This table contains calculated values of the shear modulus, maximum zone-centre phonon frequency without LO shift and minimum optical phonon frequency for 16 crystals of space group Cm that contain nitrogen. The calculations were made with PET-OMAD-S in UPET.

| crystal | shear modulus (GPa) | max. phonon at Γ, no LO shift (cm⁻¹) | min. optical phonon at Γ (cm⁻¹) |
|---|---|---|---|
| Sc2AsN | 22.2 | 584 | 91.9 |
| YSc3InN5 | 119.4 | 614 | 114.5 |
| YGaInN3 | 46.4 | 618 | 105.4 |
| Zr2Hf3C2N3 | 158.0 | 626 | 121.3 |
| Y3Sc4N7 | 135.7 | 634 | 145.7 |
| Al2PN | 59.6 | 635 | 106.1 |
| Zr5HfC3N3 | 152.0 | 638 | 130.0 |
| Zr2Nb3C2N3 | 142.1 | 642 | 132.2 |
| TaNb5N6 | 172.8 | 658 | 146.8 |
| Ta3NbCN3 | 51.8 | 665 | 81.8 |
| Zr3Nb3CN5 | 141.4 | 695 | 159.9 |
| HfTiCN | 170.5 | 708 | 124.4 |
| Ta5WN6 | 175.1 | 711 | 153.6 |
| Nb3V3CN5 | 170.9 | 803 | 180.9 |
| AlGa2BN4 | 66.2 | 814 | 144.8 |
| Sc3AlBN5 | 100.1 | 1136 | 167.0 |

The highest maximum zone-centre phonon frequency without LO shift in the table is found for Sc3AlBN5 (1136 cm⁻¹), the lowest for Sc2AsN (584 cm⁻¹). Where the maximum zone-centre phonon frequency without LO shift is higher, the minimum optical phonon frequency is usually higher too. This does not hold for Ta3NbCN3 and Zr2Hf3C2N3. The maximum zone-centre phonon frequency without LO shift of Ta3NbCN3 is higher, 665 cm⁻¹ against 626 cm⁻¹, while its minimum optical phonon frequency is lower, 81.8 cm⁻¹ against 121.3 cm⁻¹.